We ran LDA calculations in ABINIT on 11 crystals that contain aluminium and collected their band gaps in the table below. Before these calculations, all structures had been relaxed with PBEsol. No calculation is needed for the mean atomic mass: it follows from the chemical formula.

\begin{tabular}{lrrr}
\hline
crystal & structure & mean atomic mass (u) & band gap (eV) \\
\hline
Al7GaN8 & P3m1 & 23.2 & 3.6 \\
YAlO3 & R-3c & 32.8 & 5.1 \\
GaAlN2 & P-4m2 & 31.2 & 2.9 \\
AlPt & P2\_13 & 111.0 & 0.0 \\
Nb3Al2Mo3 & R32 & 77.6 & 0.0 \\
AlGa4As5 & I-4 & 68.0 & 0.5 \\
AlAuO2 & P6\_3/mmc & 64.0 & 0.7 \\
AlGaAsN & P3m1 & 46.4 & 0.0 \\
Al3InN4 & P3m1 & 31.5 & 1.5 \\
AlIn3P4 & P-43m & 61.9 & 1.1 \\
Al2GaInO6 & R3 & 33.5 & 3.1 \\
\hline
\end{tabular}

If you sort by mean atomic mass, you will see the band gap fall as the mean atomic mass rises for most of the crystals, though not for every one. An exception to watch for is YAlO3. Its mean atomic mass of 32.8 u is above the 31.2 u of GaAlN2, and still its band gap (5.1 eV) is larger than that of GaAlN2 (2.9 eV). Another case is AlGa4As5 against AlGaAsN. With 68.0 u, AlGa4As5 has a higher mean atomic mass than AlGaAsN with 46.4 u, and still the band gap of AlGa4As5, 0.5 eV, is larger than that of AlGaAsN, 0.0 eV.